For 9 films that contain molybdenum I calculated the mean nearest-neighbour distance and surface energy with PET-OMAD-S, using UPET 0.3.1. The results are in the table.

| crystal | crystal structure | film | mean nearest-neighbour distance (Å) | surface energy (J/m²) |
|---|---|---|---|---|
| WMo2(001) | I4/mmm | 4.7 Å | 2.63 | 3.6 |
| Ni3Mo(100) | Pmmn | 6.3 Å | 2.46 | 2.5 |
| VMo3(010) | Cmmm | 8.8 Å | 2.60 | 2.9 |
| TiMoSi2Ge2(100) | C2 | 8.4 Å | 2.54 | 1.7 |
| CaMoO4(001) | I4_1/a | 8.3 Å | 1.87 | 0.5 |
| WMo6(001) | C2/m | 15.7 Å | 2.63 | 3.3 |
| WMoN2(100) | Imm2 | 4.3 Å | 2.07 | 2.3 |
| TaWMo(010) | Fmm2 | 6.9 Å | 2.70 | 3.1 |
| MoSiGe(110) | I4mm | 9.3 Å | 2.56 | 1.9 |

Of all entries, WMo2(001) comes out with the highest surface energy (3.6 J/m²). The lowest surface energy is that of CaMoO4(001), at 0.5 J/m². Sorting by surface energy roughly sorts by mean nearest-neighbour distance too, since higher surface energies tend to come with larger mean nearest-neighbour distances. I note Ni3Mo(100) against MoSiGe(110) as an exception: the surface energy is 2.5 J/m² vs. 1.9 J/m², so the surface energy of Ni3Mo(100) is higher, while its mean nearest-neighbour distance, 2.46 Å, is smaller than the 2.56 Å I get for MoSiGe(110). WMoN2(100) and TiMoSi2Ge2(100) also go against the trend: WMoN2(100) has the higher surface energy (2.3 J/m² against 1.7 J/m²), yet its mean nearest-neighbour distance is smaller, 2.07 Å against 2.54 Å for TiMoSi2Ge2(100). The 4 crystals that contain tungsten have a mean surface energy of 3.1 J/m², the others one of 1.9 J/m².